## Results for crystals of space group F-43m: band gaps

For 12 crystals of space group F-43m I calculated the band gaps with PBEsol, using CP2K, and the following table sets out the results. The crystal structures had been relaxed beforehand with a different method, r2SCAN. I have included the mean atomic mass, but it was not calculated in the same sense as the other columns. It comes from the formula alone. Measured band gaps are usually larger than those calculated with PBEsol.

| crystal | band gap (eV) | mean atomic mass (u) |
|---|---|---|
| LiZnAuSn | 0.00 | 97 |
| KBaZrNbO6 | 2.29 | 46 |
| KBaHfNbO6 | 2.42 | 54 |
| BaSrTiNbO6 | 0.00 | 46 |
| SrZrSnPbO6 | 3.27 | 60 |
| BaSrZrTiO6 | 2.30 | 46 |
| LiScAuSn | 0.00 | 92 |
| V4GaSe8 | 0.00 | 70 |
| NaScHfTiO6 | 1.10 | 39 |
| SrCaZrHfO6 | 3.42 | 49 |
| BaSrZrNbO6 | 0.00 | 51 |
| BaSrZrHfO6 | 3.32 | 59 |

A plot of mean atomic mass against band gap for these crystals would show no clear trend. The 9 crystals that contain oxygen have a mean band gap of 2.01 eV, the others one of 0.00 eV.